### Work function and mean nearest-neighbour distance of sheets that contain sulfur

This file covers 17 sheets that contain sulfur. Their work function and mean nearest-neighbour distance are results of calculations with PBEsol in Quantum ESPRESSO 7.5, not measured values.

```json
[
  {"crystal": "Re2WS6", "work function (eV)": 4.191, "mean nearest-neighbour distance (Å)": 2.3923},
  {"crystal": "MoTeS", "work function (eV)": 4.437, "mean nearest-neighbour distance (Å)": 2.5161},
  {"crystal": "Fe2SeS", "work function (eV)": 4.596, "mean nearest-neighbour distance (Å)": 2.1712},
  {"crystal": "FeS", "work function (eV)": 4.896, "mean nearest-neighbour distance (Å)": 2.1425},
  {"crystal": "NbWTe2S2", "work function (eV)": 4.917, "mean nearest-neighbour distance (Å)": 2.5175},
  {"crystal": "HfTeS", "work function (eV)": 4.964, "mean nearest-neighbour distance (Å)": 2.6373},
  {"crystal": "TaNbSe2S2", "work function (eV)": 5.021, "mean nearest-neighbour distance (Å)": 2.4967},
  {"crystal": "Zr4Te3SeS4", "work function (eV)": 5.106, "mean nearest-neighbour distance (Å)": 2.6256},
  {"crystal": "MnPS3", "work function (eV)": 5.167, "mean nearest-neighbour distance (Å)": 2.1434},
  {"crystal": "TaSnSeS3", "work function (eV)": 5.349, "mean nearest-neighbour distance (Å)": 2.4778},
  {"crystal": "VWSe2S2", "work function (eV)": 5.591, "mean nearest-neighbour distance (Å)": 2.3893},
  {"crystal": "WS2", "work function (eV)": 5.606, "mean nearest-neighbour distance (Å)": 2.3998},
  {"crystal": "TaMoSe2S2", "work function (eV)": 5.645, "mean nearest-neighbour distance (Å)": 2.4507},
  {"crystal": "GeSeS", "work function (eV)": 5.702, "mean nearest-neighbour distance (Å)": 2.4632},
  {"crystal": "NbWS4", "work function (eV)": 5.953, "mean nearest-neighbour distance (Å)": 2.4108},
  {"crystal": "ZrMoS4", "work function (eV)": 6.160, "mean nearest-neighbour distance (Å)": 2.4356},
  {"crystal": "ZrSnSe2S2", "work function (eV)": 6.162, "mean nearest-neighbour distance (Å)": 2.5820}
]
```

No systematic connection between the mean nearest-neighbour distance and the work function is apparent in these data. Re2WS6 and NbWS4 have nearly the same mean nearest-neighbour distance (2.3923 Å and 2.4108 Å) but clearly different values of the work function (4.191 eV and 5.953 eV).